Here we have 8 aluminium-doped crystals, and for each one the table lists the change in volume per atom and substitution energy, which we calculated with PBE+D3(BJ) in VASP.

| crystal | crystal structure | defect | change in volume (%) | substitution energy (eV) |
|---|---|---|---|---|
| WMoSe4 | P-6m2 | Al-doped, cell of 24 atoms | 1.23 | 2.90 |
| VW2MoS8 | Pmm2 | Al-doped, cell of 24 atoms | 1.13 | 2.35 |
| TiVS4 | P-3m1 | Al-doped, −2.4% biaxial strain in the (0001) plane, cell of 24 atoms | 0.51 | 0.96 |
| GaInSe2 | P3m1 | Al-doped, cell of 32 atoms | 0.03 | −0.24 |
| MoSe2 | P6_3/mmc | Al-doped, +3% biaxial strain in the (0001) plane, cell of 24 atoms | −0.52 | 2.55 |
| TiSnTe4 | P3m1 | Al-doped, cell of 24 atoms | −1.73 | −0.72 |
| CrSiTe3 | R-3 | Al-doped, cell of 30 atoms | −1.82 | 0.01 |
| TiPb2S6 | P-3m1 | Al-doped, cell of 36 atoms | −3.78 | −2.14 |

For change in volume per atom, the two ends are Al-doped WMoSe4 at 1.23 % and Al-doped TiPb2S6 at −3.78 %. So change in volume per atom and substitution energy tend to rise together, and a larger change in volume per atom generally means a higher substitution energy. If you compare Al-doped TiVS4 with Al-doped MoSe2, it goes against the trend. Al-doped TiVS4 has the larger change in volume per atom (0.51 % against −0.52 %), and still its substitution energy (0.96 eV) is lower than that of Al-doped MoSe2 (2.55 eV). For the change in volume per atom, the 3 crystals that contain molybdenum give a mean of 0.61 %, and all the others a mean of −1.36 %.

Here every defect is neutral, and the pure elements serve as the source and sink for the exchanged atoms.